Table of mean nearest-neighbour distance, band gap and formation energy for crystals that contain potassium

For 7 crystals that contain potassium, the mean nearest-neighbour distance, band gap and formation energy given here come from AM05 calculations run in SIESTA. Unlike the other columns, the mean atomic mass follows directly from the formula. AM05 usually gives band gaps below the measured values.

```
crystal	mean nearest-neighbour distance (Å)	band gap (eV)	mean atomic mass (u)	formation energy (eV/atom)
KCdI2Br (P4/mmm)	3.0935	0.00	97	-1.124
CsK3Au4 (Im-3m)	3.4508	0.00	130	-0.122
K2FeCuF6 (P4/mmm)	2.1596	0.00	31	-2.294
K2FeCuCl6 (P4/mmm)	2.5810	0.00	41	-1.229
K2FeCuBr6 (P4/mmm)	2.7406	0.00	68	-1.018
Rb3K3Ag2O2 (P-4m2)	2.9303	0.16	62	-0.559
KS (P-62m)	2.6747	1.40	36	-1.030
```

In general, the mean nearest-neighbour distance is larger where the formation energy is higher. K2FeCuBr6 and KCdI2Br go against this tendency: K2FeCuBr6 has the higher formation energy (−1.018 eV/atom against −1.124 eV/atom), yet its mean nearest-neighbour distance is smaller (2.7406 Å against 3.0935 Å). Averaged over the 3 crystals that contain copper, the formation energy is −1.514 eV/atom, compared with −0.709 eV/atom for the rest.